The table below lists the gap between filled and empty levels, substitution energy and change in volume per atom of 8 point defects in crystals that contain silver, which we calculate with r2SCAN+rVV10 in the unnamed code.

```
crystal      crystal structure                      defect  gap between filled and empty levels (eV)  substitution energy (eV)  change in volume (%)
Ag3SeNO3                   R3c   I-doped, cell of 32 atoms                                       0.0                       2.6                  2.12
Ag2HgGeTe3S                 Cm  Se-doped, cell of 32 atoms                                       0.3                       0.2                  0.80
In4CuAg3Te8                P-4  Bi-doped, cell of 32 atoms                                       0.0                       1.3                  0.22
GaAgO2                  Pna2_1  Al-doped, cell of 32 atoms                                       0.7                      -3.0                 -0.75
AgBC4N4                  P-43m  Al-doped, cell of 40 atoms                                       4.3                       0.0                  5.44
ZnAg2SiO4                   Pc  Cd-doped, cell of 32 atoms                                       0.8                       1.0                  2.02
Cu2AgPS4                 I-42m  Cd-doped, cell of 32 atoms                                       0.0                       1.2                  3.29
InCd2AgS4                I-42m  Al-doped, cell of 40 atoms                                       1.2                      -1.4                 -1.44
```

In most cases, a crystal with a higher substitution energy has a smaller gap between filled and empty levels. The tendency does not hold for Al-doped AgBC4N4 and Al-doped GaAgO2. With 0.0 eV against -3.0 eV, Al-doped AgBC4N4 has the higher substitution energy, yet its gap between filled and empty levels is larger: 4.3 eV against 0.7 eV.